**Calculated density and volume per atom for crystals that contain silicon**

For 7 crystals that contain silicon, the density and volume per atom below were calculated with PET-MAD-S 1.6 in UPET 0.3.1. Mean atomic mass comes from the formula, not from the calculations.

```
crystal    structure  density (g/cm³)  mean atomic mass (u)  volume per atom (Å³)
TiIrSi          Pnma             10.2                  89.4                 14.50
Si7Ge4Sn3         Cm              4.2                  60.2                 23.75
Si2Ge           C2/m              3.4                  42.9                 20.95
K3AuSi3Ge     Pmn2_1              3.3                  58.9                 29.39
Si11Sn          Pmm2              2.8                  35.6                 21.20
AlMo6Si         Pm-3              8.8                  78.8                 14.91
Zr4Si3Ge        P2/m              5.8                  65.2                 18.79
```

Crystals with a larger volume per atom mostly have a lower density. One exception: Si7Ge4Sn3 has a larger volume per atom than Si2Ge (23.75 Å³ against 20.95 Å³), while its density is higher (4.2 g/cm³ against 3.4 g/cm³).

Why Si7Ge4Sn3 is denser than Si2Ge: its mean atomic mass is 60.2 u, against 42.9 u. This more than offsets its larger volume per atom, as density equals mean atomic mass divided by volume per atom. The largest volume per atom belongs to K3AuSi3Ge, the smallest to TiIrSi. Mean volume per atom: 23.22 Å³ for the 4 crystals that contain germanium, 16.87 Å³ for the rest.